**Calculated minimum direct gap and volume per atom for a set of crystals of space group P4/mmm that contain oxygen**

The table lists 11 crystals of space group P4/mmm that contain oxygen. For each, the minimum direct gap and volume per atom come from PBEsol calculations run in SIESTA 5.4.2.

\begin{tabular}{lrr}
\hline
crystal & minimum direct gap (eV) & volume per atom (Å³) \\
\hline
LiTi2AlO6 & 1.0 & 10.827 \\
TaAlSn2O6 & 1.0 & 11.998 \\
BaZr2SnO6 & 3.1 & 14.406 \\
NaLaHf2O6 & 3.7 & 13.473 \\
SrNb2O6 & 2.0 & 13.714 \\
Hf3SnO8 & 1.6 & 10.818 \\
NaLaTi2O6 & 2.1 & 11.561 \\
BaCaHf2O6 & 3.8 & 13.879 \\
ZrHfPb2O6 & 2.3 & 14.139 \\
TaInSn2O6 & 1.7 & 13.665 \\
NaLaZr2O6 & 3.2 & 13.763 \\
\hline
\end{tabular}

In most cases, the crystal with the larger minimum direct gap also has the larger volume per atom. NaLaHf2O6 and ZrHfPb2O6 go against this. The minimum direct gap of NaLaHf2O6 is larger (3.7 eV against 2.3 eV), but its volume per atom is smaller (13.473 Å³ against 14.139 Å³). With one element replaced by the next down its group, the minimum direct gap rises throughout: NaLaTi2O6 2.1 eV, NaLaZr2O6 3.2 eV, NaLaHf2O6 3.7 eV.